# Table of calculated surface energy, density of states near the Fermi level and maximum atomic spin moment: films that contain manganese

For 18 films that contain manganese, the surface energy, density of states near the Fermi level and maximum atomic spin moment were calculated with PBEsol, using GPAW. The results are given in the table below.

| crystal | crystal structure | film | surface energy (J/m²) | DOS within 0.2 eV of the Fermi level (states/eV per atom) | max. spin moment of an atom (μB) |
|---|---|---|---|---|---|
| MnTe(110) | rock salt | 7.9 Å | 0.630 | 0.79 | 4.0 |
| MnCdSeS(11-20) | R3m | 5.7 Å | 0.692 | 0.38 | 4.0 |
| MnAlAu2(110) | Heusler | 6.7 Å | 1.222 | 0.44 | 3.9 |
| MnFe3NiPt(110) | P4mm | 5.4 Å | 2.882 | 1.20 | 3.6 |
| SrMnCuAs2(100) | I-4m2 | 4.0 Å | 0.862 | 0.27 | 3.5 |
| MnBi(10-10) | NiAs type | 3.7 Å | 0.769 | 0.48 | 3.4 |
| CaMnSn(100) | P4/nmm | 11.1 Å | 0.981 | 0.83 | 3.4 |
| Mn2As(100) | P4/nmm | 3.6 Å | 1.653 | 0.92 | 3.2 |
| NaMnSb(100) | P4/nmm | 8.7 Å | 0.637 | 0.73 | 3.1 |
| MnCdCoSi(110) | P4mm | 3.9 Å | 1.753 | 1.12 | 3.1 |
| MnFe2(10-10) | P-3m1 | 6.8 Å | 3.176 | 1.24 | 3.0 |
| MnSe2(001) | Pa-3 | 11.6 Å | 0.772 | 0.70 | 3.0 |
| NaMnH4(010) | Cmmm | 13.5 Å | 0.104 | 0.22 | 2.8 |
| Mn2CdSi(110) | P4/mmm | 5.8 Å | 1.596 | 0.86 | 2.8 |
| MnReGe2(001) | P2_1 | 14.4 Å | 2.293 | 0.66 | 2.5 |
| YMnSi(100) | P4/nmm | 5.8 Å | 1.826 | 0.93 | 2.3 |
| MnAlFe2(110) | Heusler | 6.0 Å | 2.942 | 1.56 | 1.7 |
| V2MnCo(110) | P4/mmm | 4.0 Å | 2.695 | 0.96 | 0.0 |

At the upper end of the surface energy values is MnFe2(10-10), with 3.176 J/m². At the lower end is NaMnH4(010), with 0.104 J/m². The density of states near the Fermi level and the surface energy mostly move in the same direction. A crystal with a higher density of states near the Fermi level usually also has a higher surface energy.

Comparing MnTe(110) with MnAlAu2(110) shows an exception. The density of states near the Fermi level of MnTe(110) is higher (0.79 states/eV per atom against 0.44 states/eV per atom), while its surface energy is lower (0.630 J/m² against 1.222 J/m²). The 3 crystals that contain iron have a mean surface energy of 3.000 J/m². For the others, the mean is 1.232 J/m².